Data set: work function, mean nearest-neighbour distance and surface energy of films that contain silicon

This data set lists the work function, mean nearest-neighbour distance and surface energy of 7 films that contain silicon. All values were calculated with revPBE in SIESTA 5.4.2.

```
crystal         crystal structure    film  work function (eV)  mean nearest-neighbour distance (Å)  surface energy (J/m²)
HfNi2Si2(100)              I4/mmm   3.8 Å                 4.1                                2.355                   2.07
ZrCo2Si2(100)              I4/mmm   7.4 Å                 4.2                                2.363                   2.56
TiVSi4(010)                  Amm2   6.9 Å                 4.2                                2.470                   1.70
Pt2Si(100)                 I4/mmm   9.9 Å                 4.9                                2.478                   1.50
CaSi2(10-11)                 R-3m  19.4 Å                 3.7                                2.635                   0.88
TiSi(010)                    Cmmm  10.3 Å                 3.3                                2.648                   1.11
Y2AlSi2Sn(010)               C2/m   4.2 Å                 3.0                                2.693                   0.88
```

As a rule, though not without exception, a larger mean nearest-neighbour distance is accompanied by a lower surface energy in this set. One counter-example is ZrCo2Si2(100), whose mean nearest-neighbour distance of 2.363 Å is larger than the 2.355 Å of HfNi2Si2(100). Even so, its surface energy is higher, at 2.56 J/m² compared with 2.07 J/m².